Calculated surface energy and mean nearest-neighbour distance of films with (001) faces that contain aluminium

This table covers 11 films with (001) faces that contain aluminium. The columns give surface energy and mean nearest-neighbour distance, calculated with MEAM in LAMMPS 22 Jul 2025.

| crystal | crystal structure | film | surface energy (J/m²) | mean nearest-neighbour distance (Å) |
|---|---|---|---|---|
| Al4Co3(001) | C2/m | 13.5 Å | 1.5 | 2.37 |
| Al2Ni(001) | Immm | 4.0 Å | 1.1 | 2.58 |
| Al3Fe4(001) | I4/mmm | 9.8 Å | 1.4 | 2.50 |
| Al2CoNi(001) | P2_1 | 4.6 Å | 1.4 | 2.29 |
| AlCo(001) | P2_13 | 4.5 Å | 1.5 | 2.23 |
| AlPd8(001) | I4/mmm | 3.9 Å | 1.7 | 2.62 |
| AlN(001) | rock salt | 12.2 Å | 1.6 | 2.05 |
| MgAl(001) | Fd-3m | 10.6 Å | 0.7 | 2.92 |
| AlPt(001) | P2_13 | 7.4 Å | 1.3 | 2.46 |
| Al6Co(001) | C2/m | 19.0 Å | 1.0 | 2.62 |
| Al(001) | fcc | 6.0 Å | 0.8 | 2.86 |

MgAl(001) has the largest mean nearest-neighbour distance in the table, 2.92 Å. The smallest mean nearest-neighbour distance belongs to AlN(001), with 2.05 Å. A higher surface energy mostly goes with a smaller mean nearest-neighbour distance. AlPd8(001) and Al2CoNi(001) break the trend. The surface energy is higher for AlPd8(001) (1.7 J/m²) than for Al2CoNi(001) (1.4 J/m²). The mean nearest-neighbour distance is larger for AlPd8(001) (2.62 Å) than for Al2CoNi(001) (2.29 Å).